Calculated with PBEsol in Quantum ESPRESSO, the band gap and mean nearest-neighbour distance of 8 films with (11-20) faces are set out below.

```
crystal           crystal structure    film  band gap (eV)  mean nearest-neighbour distance (Å)
ZrMoP2(11-20)                 P-6m2   8.2 Å           0.00                               2.4374
HgGeSb2(11-20)                  R3m   6.7 Å           0.00                               2.6499
ScGaInN3(11-20)                P3m1   7.9 Å           0.00                               2.1059
GaCuSO(11-20)                  P3m1   5.2 Å           0.00                               2.0132
Hg2TeS(11-20)                   R3m   8.8 Å           0.66                               2.5602
Al2Ga3P4N(11-20)                R3m   7.5 Å           1.46                               2.1907
Cd2SeS(11-20)                  P3m1  10.5 Å           1.49                               2.5193
KClO3(11-20)                    R3m  11.4 Å           5.25                               1.7570
```

No clear pattern links the mean nearest-neighbour distance to the band gap in these data.